Computed maximum gap near the Fermi level and defect formation energy of sulfur vacancies

In the following table you will find 8 sulfur vacancies together with their maximum gap near the Fermi level and defect formation energy. All of these numbers were calculated with r2SCAN+rVV10 in VASP 6.6.1.

<table>
<tr><th>crystal</th><th>crystal structure</th><th>defect</th><th>max. gap near the Fermi level (eV)</th><th>defect formation energy (eV)</th></tr>
<tr><td>MnC2S2N2</td><td>P-1</td><td>S vacancy, cell of 27 atoms</td><td>2.118</td><td>1.6</td></tr>
<tr><td>PtSnSe2S2</td><td>Pm</td><td>S vacancy (next to 1 Pt and 2 Sn), cell of 23 atoms</td><td>0.728</td><td>2.1</td></tr>
<tr><td>CdPbSeS</td><td>R3m</td><td>S vacancy, cell of 27 atoms</td><td>0.681</td><td>2.9</td></tr>
<tr><td>ZrSnS4</td><td>P2/m</td><td>S vacancy (next to 2 Sn and 1 Zr), cell of 23 atoms</td><td>0.681</td><td>1.7</td></tr>
<tr><td>GeSnSeS</td><td>Pm</td><td>S vacancy (next to 2 Ge and 1 Sn), cell of 31 atoms</td><td>0.594</td><td>2.5</td></tr>
<tr><td>TaReMo2S8</td><td>Pmm2</td><td>S vacancy (site 2 of 4), cell of 23 atoms</td><td>0.511</td><td>3.4</td></tr>
<tr><td>PbSnS2</td><td>Amm2</td><td>S vacancy (5-fold site), cell of 23 atoms</td><td>0.497</td><td>2.4</td></tr>
<tr><td>WSeS</td><td>P-6m2</td><td>S vacancy, cell of 23 atoms</td><td>0.332</td><td>3.8</td></tr>
</table>

I find the highest defect formation energy for the S vacancy in WSeS, 3.8 eV, and the lowest for the S vacancy in MnC2S2N2, 1.6 eV. On the whole, the maximum gap near the Fermi level is smaller where the defect formation energy is higher, though not in every case. Compare the S vacancy in CdPbSeS with the S vacancy in PbSnS2. Although the S vacancy in CdPbSeS has the higher defect formation energy, 2.9 eV against 2.4 eV, its maximum gap near the Fermi level of 0.681 eV is larger than that of the S vacancy in PbSnS2, 0.497 eV.

For these neutral defects, the energies refer to atoms exchanged with the pure elements.